### Density, formation energy and mean nearest-neighbour distance of crystals that contain arsenic

For this exercise we take 11 crystals that contain arsenic and tabulate their density, formation energy and mean nearest-neighbour distance, values that were calculated with MACE-MPA-0 using MACE. Only the mean atomic mass does not stem from the calculations, since the formula already determines it.

| crystal | structure | density (g/cm³) | mean atomic mass (u) | formation energy (eV/atom) | mean nearest-neighbour distance (Å) |
|---|---|---|---|---|---|
| Al7As6P | R3m | 3.46 | 47.81 | −0.502 | 2.454 |
| Al5Sb3AsP | P1 | 3.83 | 60.61 | −0.291 | 2.492 |
| Al7BSb4As4 | Pm | 4.05 | 61.65 | −0.123 | 2.467 |
| Ga4AsP2N | Ima2 | 4.69 | 53.72 | −0.258 | 2.196 |
| CaGa2As2 | R-3m | 4.70 | 65.87 | −0.646 | 2.596 |
| Al2Ga3SbAs3N3 | P31m | 5.04 | 54.31 | −0.146 | 2.109 |
| Ga2In2SbAs2P | Pmm2 | 5.11 | 83.96 | −0.233 | 2.534 |
| AlGaIn2As3N | Pm | 5.21 | 70.64 | −0.267 | 2.270 |
| KNaTaAsO6 | F-43m | 5.94 | 41.40 | −2.113 | 2.057 |
| SrNiCuAs2 | I-4m2 | 6.45 | 71.94 | −0.578 | 2.595 |
| InPt5As | P4/mmm | 16.51 | 166.45 | −0.344 | 2.631 |

The mean nearest-neighbour distance is largest for InPt5As, at 2.631 Å, and smallest for KNaTaAsO6, at 2.057 Å. As a rule, though not without exceptions, a larger mean nearest-neighbour distance goes together with a higher mean atomic mass in this table. A case that runs against it is Al5Sb3AsP, whose mean nearest-neighbour distance of 2.492 Å exceeds the 2.270 Å of AlGaIn2As3N, while its mean atomic mass of 60.61 u is lower than the value for AlGaIn2As3N, 70.64 u.